We calculated the density of states near the Fermi level, degree of spin polarisation near the Fermi level and maximum atomic spin moment of 8 crystals of space group P-6m2 with LDA in Quantum ESPRESSO, and the table collects the results. Each crystal structure had been relaxed with PBEsol beforehand.

```
crystal	DOS within 0.2 eV of the Fermi level (states/eV per atom)	degree of spin polarisation (%)	max. spin moment of an atom (μB)
La2MoN2O2	0.5	2.0	0.365
V2SbTe	0.9	34.8	1.277
Ca3VAs2C	0.7	11.9	1.409
CoNi2Cu	1.2	69.8	1.723
CoNi2Ru	1.4	35.9	1.765
CoNi2Pd	1.2	70.4	1.815
Cr2SbTe	0.7	25.7	2.703
MnGa2SiO6	0.2	7.1	3.123
```

Sorting the crystals by maximum atomic spin moment gives no clear pattern in their degree of spin polarisation near the Fermi level. The maximum atomic spin moment ranges from 0.365 μB for La2MoN2O2 to 3.123 μB for MnGa2SiO6.